### Lattice parameter a, Young's modulus and elastic constant C12: calculated values for crystals with the Heusler structure that contain silver

For 6 crystals with the Heusler structure that contain silver, the lattice parameter a, Young's modulus and elastic constant C12 were calculated with PBE in GPAW 26.7.0. The results are listed in the table below.

| crystal | a (Å) | Young's modulus (GPa) | C12 (GPa) |
|---|---|---|---|
| Ni2AgSn | 6.185 | 84.8 | 130.9 |
| Zn2AgAu | 6.361 | 62.5 | 103.2 |
| LiMg2Ag | 6.679 | 65.3 | 37.6 |
| Li2AlAg | 6.288 | 48.8 | 42.2 |
| ZrCu2Ag | 6.334 | 98.1 | 112.8 |
| Mg2ZnAg | 6.630 | 61.5 | 52.7 |

The lattice parameter a is largest for LiMg2Ag (6.679 Å) and smallest for Ni2AgSn (6.185 Å). Crystals with a larger lattice parameter a tend to have a lower elastic constant C12. The tendency does not hold for Zn2AgAu and Li2AlAg. The lattice parameter a of Zn2AgAu, 6.361 Å, is larger than that of Li2AlAg, 6.288 Å, but its elastic constant C12, 103.2 GPa, is higher than the 42.2 GPa of Li2AlAg.